The table lists the shear modulus and band gap of 6 crystals that contain hydrogen, calculated with r2SCAN+D3(BJ) in VASP.

```
crystal	shear modulus (GPa)	band gap (eV)
CaH2 (fluorite)	33.86	0.53
SrCaH4 (P4/mmm)	29.51	0.61
SrH2 (fluorite)	26.95	1.18
HSe (P4_12_12)	5.27	2.71
HS (P4_12_12)	5.15	3.88
HO (P4_12_12)	19.06	4.91
```

Band gap and shear modulus broadly run against each other in this set, with a larger band gap usually matched by a lower shear modulus. The tendency does not hold for HO compared with HSe. Although the band gap of HO is larger, 4.91 eV as opposed to 2.71 eV, its shear modulus of 19.06 GPa is higher than the 5.27 GPa of HSe. The highest shear modulus in the table belongs to CaH2 (33.86 GPa). The lowest belongs to HS (5.15 GPa).